**Mean nearest-neighbour distance, density of states near the Fermi level, surface energy and band gap for films with (11-20) faces**

Listed below are 7 films with (11-20) faces. For each, the mean nearest-neighbour distance, density of states near the Fermi level, surface energy and band gap were calculated with PBEsol, using the unnamed plane-wave code.

| crystal | crystal structure | film | mean nearest-neighbour distance (Å) | DOS within 0.2 eV of the Fermi level (states/eV per atom) | surface energy (J/m²) | band gap (eV) |
|---|---|---|---|---|---|---|
| NbWSi2C4(11-20) | P3m1 | 7.8 Å | 1.8989 | 0.24 | 2.1 | 0.00 |
| TaNbN2(11-20) | P-6m2 | 8.9 Å | 2.1016 | 0.37 | 2.9 | 0.00 |
| ZrTiVN3(11-20) | P3m1 | 7.6 Å | 1.9951 | 0.59 | 2.6 | 0.00 |
| Li2Mg4CoAu(11-20) | R-3m | 6.8 Å | 2.6644 | 0.63 | 1.0 | 0.00 |
| NbAlMo(11-20) | P3m1 | 11.3 Å | 2.6512 | 0.75 | 2.4 | 0.00 |
| ScTe(11-20) | NiAs type | 14.1 Å | 2.8565 | 0.84 | 0.8 | 0.00 |
| PdSe(11-20) | NiAs type | 3.8 Å | 2.4728 | 0.99 | 0.5 | 0.00 |

The largest value of the surface energy is 2.9 J/m², for TaNbN2(11-20). The smallest is 0.5 J/m², for PdSe(11-20). A higher surface energy tends to go with a lower density of states near the Fermi level. The rule does not hold for every pair. ZrTiVN3(11-20) and NbWSi2C4(11-20) form an exception. The surface energy of ZrTiVN3(11-20) is 2.6 J/m², against 2.1 J/m² for NbWSi2C4(11-20). The density of states near the Fermi level of ZrTiVN3(11-20) is 0.59 states/eV per atom, which is higher than the 0.24 states/eV per atom of NbWSi2C4(11-20). Among the crystals, 3 contain niobium. Their mean surface energy is 2.5 J/m², against 1.2 J/m² for the rest.